Computed mean nearest-neighbour distance, ionisation energy and electron affinity, single layers that contain selenium

For each of 10 single layers that contain selenium, the mean nearest-neighbour distance, ionisation energy and electron affinity were calculated with SCAN using VASP 6.6.1 and are given in the table below.

| crystal | mean nearest-neighbour distance (Å) | ionisation energy (eV) | electron affinity (eV) |
|---|---|---|---|
| WSe2 | 2.524 | 5.29 | 3.647 |
| W3Se4S2 | 2.450 | 5.46 | 3.704 |
| MoSe2 | 2.525 | 5.55 | 3.971 |
| PtSe2 | 2.491 | 5.91 | 4.219 |
| Bi2Sb2Te4SeS | 2.964 | 5.27 | 4.432 |
| PtSnSe4 | 2.536 | 5.71 | 4.557 |
| Sc2Te2Se | 2.792 | 5.66 | 4.603 |
| BiSbTeSe2 | 2.906 | 5.81 | 4.832 |
| HfPtSe4 | 2.550 | 5.47 | 4.874 |
| ZrHfSe4 | 2.667 | 5.94 | 5.089 |

Crystals with a larger electron affinity mostly have a larger mean nearest-neighbour distance as well. HfPtSe4 departs from the tendency relative to Bi2Sb2Te4SeS: a larger electron affinity (4.874 eV against 4.432 eV) with a smaller mean nearest-neighbour distance (2.550 Å against 2.964 Å). Of all entries, ZrHfSe4 has the largest electron affinity (5.089 eV). The smallest belongs to WSe2 (3.647 eV).